What follows is a set of 6 crystals that contain calcium, with the mean nearest-neighbour distance, elastic constant C12 and elastic constant C33 of each worked out by calculation with AM05 in SIESTA.

```
crystal    structure  mean nearest-neighbour distance (Å)  C12 (GPa)  C33 (GPa)
CaSnO3           R-3                               2.1281      116.3      160.9
CaCu2S2       I4/mmm                               2.5038       36.0      159.3
CaClF         P4/nmm                               2.5528       30.1       69.5
NaCaLaCl6       P312                               2.7615       23.5       33.9
CaIn2Te4         I-4                               2.8611       19.4       15.9
NaCaLaBr6       P312                               2.9139       19.3       31.0
```

The elastic constant C33 spans the range from 15.9 GPa for CaIn2Te4 to 160.9 GPa for CaSnO3. Where the elastic constant C33 is higher, the mean nearest-neighbour distance is usually smaller. The trend is not without exceptions. The elastic constant C33 of NaCaLaBr6 is higher than that of CaIn2Te4, 31.0 GPa compared with 15.9 GPa, but the mean nearest-neighbour distance of NaCaLaBr6 is larger: 2.9139 Å against 2.8611 Å.